I calculated the net spin moments per atom of 17 crystals of three elements with PBE, using VASP 6.6.1, and the table lists the results. The structures used here had been relaxed beforehand with PBEsol, not with the method of the calculations themselves. Of the quantities listed, only the mean atomic mass is not a calculated value, because it is given by the formula.

| crystal | structure | net moment per atom (μB) | mean atomic mass (u) |
|---|---|---|---|
| Fe3Co2Ni2 | Cm | 1.77 | 58 |
| FeCoPd | P3m1 | 1.57 | 74 |
| AlFeCo2 | Heusler | 1.24 | 50 |
| Fe2Ni2N | P4/mmm | 1.19 | 49 |
| Cr6As5P | R32 | 1.09 | 60 |
| Cr2HgS4 | spinel | 0.86 | 62 |
| NbFeO4 | Cmmm | 0.82 | 35 |
| MnPtTe2 | Pmma | 0.81 | 126 |
| MnInO3 | Pnma | 0.80 | 44 |
| NbCrN2 | R-3m | 0.46 | 43 |
| VInO3 | Pnma | 0.39 | 43 |
| MnCr2P3 | P-3m1 | 0.21 | 42 |
| ZrVSe4 | Pc | 0.17 | 76 |
| HfVO4 | R-3m | 0.17 | 49 |
| MnFeP2 | Cm | 0.13 | 43 |
| CrReSe6 | P4/m | 0.06 | 89 |
| Ta2Co7Mo4 | R3m | 0.05 | 89 |

Knowing the mean atomic mass of a crystal in this table tells little about its net spin moment per atom. I find the largest net spin moment per atom for Fe3Co2Ni2 and the smallest for Ta2Co7Mo4, at 1.77 μB and 0.05 μB respectively. Taking only the 6 crystals that contain iron, I get a mean net spin moment per atom of 1.12 μB. For the rest the mean is 0.46 μB.